**Crystals that contain palladium: bulk modulus and longitudinal speed of sound**

I ran PET-OMAD-S calculations in UPET for 19 crystals that contain palladium. The table gives their bulk modulus and longitudinal speed of sound. The mean atomic mass is not a result of the calculations. It follows from the formula.

```
crystal	structure	bulk modulus (GPa)	mean atomic mass (u)	longitudinal speed of sound (km/s)
Na2Pd3Se4	Fddd	27	75.68	2.6
ZnPdF6	R-3	36	35.72	3.8
PdPtSn8	C222	65	125.12	3.2
Ca2AgPd2	Immm	70	80.17	4.0
SrPdGe3	I4mm	75	82.39	4.0
PdSeS	P2_13	95	72.48	4.3
ZnAl4Pd	I422	102	46.62	5.4
Sc4Ni3PdSb4	P-43m	105	79.11	5.1
ScZnAlPd	F-43m	112	60.93	5.0
Pd4Ge2SnPb	Cc	116	112.11	4.0
Pd2BiAs	P-6m2	117	124.19	3.6
YPd2Si2	I4/mmm	134	71.58	5.3
PdGe	Pnma	135	89.53	4.6
Pd4Si3Ge	Pm	153	72.82	5.3
Ti2NbVPdSi3	Pmmm	165	53.78	6.3
HfPdSi	Pnma	165	104.33	5.1
Pd6Si2Ge	P-6	181	85.26	5.1
NbPd2	Immm	203	101.92	5.3
CoPdO2	R-3m	224	49.34	6.5
```

Crystals with a higher bulk modulus mostly have a higher longitudinal speed of sound as well. It is a tendency, not a strict rule. Against this, PdGe has a higher bulk modulus than ZnAl4Pd (135 GPa against 102 GPa). Its longitudinal speed of sound, 4.6 km/s, is lower than that of ZnAl4Pd, 5.4 km/s.